Computed Fermi velocity, volume per atom and density of crystals that contain germanium

We calculated the Fermi velocity, volume per atom and density of 11 crystals that contain germanium with RPBE, using VASP 6.6.1, and the results are collected in the table.

```
crystal,mean Fermi velocity (×10⁵ m/s),volume per atom (Å³),density (g/cm³)
Li3Ge (Fm-3m),7.417,15.606,2.49
VGe2Sb (R3m),2.310,20.977,6.29
TiGe2 (Immm),5.493,16.800,6.36
CdGeBiN (P3m1),3.195,25.382,6.67
GePb (zinc blende),7.530,34.761,6.68
NbGe2Sb (R3m),3.146,21.660,6.90
TiMoGe (R3m),1.779,17.071,7.02
TaGe (zinc blende),3.709,25.722,8.19
MoGe2 (I4/mmm),3.805,15.665,8.52
TaGe2Sb (R3m),3.450,21.791,8.53
PtGe (zinc blende),8.928,22.840,9.73
```

We see no systematic link between the density and the Fermi velocity among these crystals. If we separate out the 3 crystals that contain antimony, their mean Fermi velocity is 2.969 ×10⁵ m/s, against 5.232 ×10⁵ m/s for the rest.